I ran PBE+D3(BJ) calculations in VASP for 6 crystals of four elements. The table gives the resulting elastic constant C11 and volume per atom for each of them.

```
crystal	C11 (GPa)	volume per atom (Å³)
Ga3InSe2S2 (P3m1)	90.5	24.178
In4TeSeS2 (P3m1)	62.1	29.062
As2Te2ICl (P3m1)	68.8	28.547
HfTiSe3S (P3m1)	115.8	21.774
GaInTeSe (P-3m1)	63.4	29.570
CeZrS2O2 (R3m)	137.1	18.096
```

The largest volume per atom in the table belongs to GaInTeSe (29.570 Å³), the smallest to CeZrS2O2 (18.096 Å³). I see a tendency for volume per atom and elastic constant C11 to move in opposite directions, with some exceptions. Among the exceptions I count GaInTeSe and In4TeSeS2. Here the crystal with the larger volume per atom, GaInTeSe (29.570 Å³ against 29.062 Å³), has the higher elastic constant C11 (63.4 GPa against 62.1 GPa). I split the table into the 3 crystals that contain tellurium and the remaining ones. Their mean volumes per atom are 29.060 Å³ and 21.349 Å³. Whether all of these crystals can be made is not something these calculations show. Some of them exist only on paper.